## Table: change in volume per atom and distance to the site's neighbours, point defects in crystals that contain zirconium

The table lists change in volume per atom and distance to the site's neighbours for 8 point defects in crystals that contain zirconium, all calculated with r2SCAN in VASP.

```
crystal,crystal structure,defect,change in volume (%),mean distance to neighbours (Å)
Zr,hcp,6.25% Hf,-0.35,3.202
Zr2Fe,I4/mcm,"Al-doped, cell of 24 atoms",2.07,2.832
ZrHf4N5,I4/m,20% Cl,10.49,2.522
Zr4CN3,C2/m,16.7% S,5.73,2.485
Zr3CN2,I4/mmm,10% O,0.10,2.398
ZrTiN2,P-6m2,11.1% Ta,-0.73,2.194
ZrGeO4,Pmn2_1,"Bi-doped, cell of 24 atoms",2.34,2.194
Zr3HfO8,Pmm2,6.25% N,1.55,2.133
```

In this table the distance to the site's neighbours and the change in volume per atom show no clear relation. Matching distance to the site's neighbours does not mean matching change in volume per atom here. ZrHf4N5 with 20% Cl (2.522 Å) has a change in volume per atom of 10.49 %, Zr4CN3 with 16.7% S (2.485 Å) one of 5.73 %. The largest change in volume per atom in the table is that of ZrHf4N5 with 20% Cl (10.49 %), the smallest that of ZrTiN2 with 11.1% Ta (-0.73 %).